### Exercise on point defects in crystals that contain germanium: change in volume per atom and maximum gap near the Fermi level

We start from 11 point defects in crystals that contain germanium. For each of them the table gives the change in volume per atom and maximum gap near the Fermi level, calculated at the PBEsol level with GPAW.

<table>
<tr><th>crystal</th><th>crystal structure</th><th>defect</th><th>change in volume (%)</th><th>max. gap near the Fermi level (eV)</th></tr>
<tr><td>SiGe3O8</td><td>Cmmm</td><td>In-doped, cell of 24 atoms</td><td>4.854</td><td>1.9</td></tr>
<tr><td>GeSnO4</td><td>Cmmm</td><td>Hf-doped, cell of 24 atoms</td><td>3.824</td><td>1.3</td></tr>
<tr><td>Si2Ge</td><td>C2/m</td><td>Sn-doped, cell of 24 atoms</td><td>2.470</td><td>0.4</td></tr>
<tr><td>SiGeO4</td><td>Cmmm</td><td>25% N, +1% biaxial strain in the (001) plane</td><td>2.159</td><td>1.2</td></tr>
<tr><td>Si5Ge</td><td>C2/m</td><td>Sb-doped, cell of 24 atoms</td><td>1.364</td><td>0.3</td></tr>
<tr><td>Ge3N4</td><td>P6_3/m</td><td>C-doped, cell of 28 atoms</td><td>1.217</td><td>0.6</td></tr>
<tr><td>Si4Ge</td><td>R-3m</td><td>4.17% Ga</td><td>0.529</td><td>0.3</td></tr>
<tr><td>SiGe</td><td>Cm</td><td>10% As</td><td>−0.268</td><td>0.3</td></tr>
<tr><td>Si7Ge5</td><td>R3</td><td>14.3% P</td><td>−0.625</td><td>0.2</td></tr>
<tr><td>Si3Ge</td><td>Cm</td><td>2.78% B</td><td>−1.979</td><td>0.4</td></tr>
<tr><td>Si5Ge3</td><td>R3m</td><td>C-doped, cell of 48 atoms</td><td>−2.479</td><td>0.3</td></tr>
</table>

The change in volume per atom ranges from −2.479 % for C-doped Si5Ge3 to 4.854 % for In-doped SiGe3O8. Compare the change in volume per atom with the maximum gap near the Fermi level: where one is larger, the other is usually larger too. Sb-doped Si5Ge and Si3Ge with 2.78% B go against this. The change in volume per atom is larger for Sb-doped Si5Ge (1.364 %) than for Si3Ge with 2.78% B (−1.979 %), whereas the maximum gap near the Fermi level of Sb-doped Si5Ge, 0.3 eV, is smaller than that of Si3Ge with 2.78% B, 0.4 eV.